### Computed values of band gap, effective hole mass and effective electron mass for crystals of space group R-3m

GPAW calculations at the r2SCAN level were carried out for 7 crystals of space group R-3m, and the resulting band gap, effective hole mass and effective electron mass are tabulated below. The calculations were performed on structures previously relaxed at the PBEsol level. The mean atomic mass is not a result of the calculations but follows directly from the formula.

```
crystal  band gap (eV)  hole mass (mₑ)  mean atomic mass (u)  electron mass (mₑ)
YTlTe2            0.60           0.185                   137                0.57
NaLuS2            2.63           0.520                    66                0.50
PtSn3S8           1.16           1.009                    67                0.49
ZnSiN2            2.88           0.667                    30                0.42
ZnGeN2            1.21           0.624                    42                0.36
Cs4HgP2           1.12           1.151                   113                0.33
Rb4HgP2           1.11           1.942                    86                0.31
```

Among the crystals listed, ZnSiN2 has the largest band gap, at 2.88 eV, and YTlTe2 the smallest, at 0.60 eV. Where the mean atomic mass is higher, the band gap is, as a rule, smaller. Against this trend, the band gap of NaLuS2 (2.63 eV) is larger than that of ZnGeN2 (1.21 eV), even though the mean atomic mass of NaLuS2 (66 u) is higher than that of ZnGeN2 (42 u).